# Computed minimum direct gaps for crystals that contain oxygen

For 14 crystals that contain oxygen I have computed the minimum direct gaps with r2SCAN, using GPAW 26.7.0. The results are collected in the table below. The crystal structures used here had previously been relaxed with LDA. I have included the mean atomic mass for reference. It is taken from the formula, not computed.

| crystal | structure | mean atomic mass (u) | minimum direct gap (eV) |
|---|---|---|---|
| LaNbPb2O6 | Pmm2 | 74.22 | 2.321 |
| Ba2ZrHfO6 | Fm-3m | 64.04 | 3.974 |
| Ba4ZrSnO8 | C2/m | 63.37 | 4.164 |
| GaIn2BiO6 | R3 | 60.43 | 2.815 |
| SrCaHf2O6 | Imm2 | 58.07 | 4.804 |
| LiLa4AgO8 | Cmmm | 57.03 | 1.609 |
| TiBr2O | P4/mmm | 55.92 | 0.941 |
| BaZrO3 | cubic perovskite | 55.31 | 4.005 |
| LaYO3 | P3m1 | 55.16 | 4.893 |
| LiLa4CuO8 | Cmmm | 53.87 | 1.263 |
| ZnO | wurtzite | 40.69 | 1.287 |
| K2O | antifluorite | 31.40 | 3.175 |
| SiGeO4 | Cmmm | 27.45 | 4.147 |
| MgSiO3 | R-3 | 20.08 | 7.449 |

Between mean atomic mass and minimum direct gap the table shows no evident connection. The minimum direct gap ranges from 0.941 eV for TiBr2O to 7.449 eV for MgSiO3. I find TiBr2O and LaYO3 almost equal in mean atomic mass (55.92 u and 55.16 u), yet far apart in minimum direct gap (0.941 eV and 4.893 eV).